I used SevenNet 0.13.0 with SevenNet-l3i5 to calculate the distance to the site's neighbours and change in volume per atom of 9 nickel-doped crystals that contain oxygen. The table collects the results.

```
crystal    crystal structure                      defect  mean distance to neighbours (Å)  change in volume (%)
LaCuO2                  R-3m  Ni-doped, cell of 32 atoms                             1.79                −0.225
BaCu2O2             I4_1/amd  Ni-doped, cell of 30 atoms                             1.81                −0.606
Ga4CdO7                 C2/c  Ni-doped, cell of 24 atoms                             1.86                −0.128
MgZn3O4                P-4m2  Ni-doped, cell of 32 atoms                             1.99                −0.080
MgZn2O3               P6_3mc  Ni-doped, cell of 36 atoms                             2.01                −0.096
Zn2CdO3               Cmc2_1  Ni-doped, cell of 24 atoms                             2.03                 0.035
Li2O                    Pnma  Ni-doped, cell of 48 atoms                             2.03                 2.254
ZnAl2O4               spinel  Ni-doped, cell of 56 atoms                             2.03                 0.322
Li2ZrTeO6                 R3  Ni-doped, cell of 40 atoms                             2.07                 1.056
```

The distance to the site's neighbours of Ni-doped Li2ZrTeO6, 2.07 Å, is the largest in the table, and that of Ni-doped LaCuO2, 1.79 Å, is the smallest. In most pairs of crystals, the one with the larger change in volume per atom also has the larger distance to the site's neighbours. I note Ni-doped LaCuO2 and Ni-doped BaCu2O2 as one departure from the rule. The change in volume per atom of Ni-doped LaCuO2 (−0.225 %) is larger than that of Ni-doped BaCu2O2 (−0.606 %), and still its distance to the site's neighbours, 1.79 Å, is smaller than 1.81 Å. For the crystals that contain zinc, 4 in all, the distance to the site's neighbours averages 2.01 Å, while the others average 1.91 Å.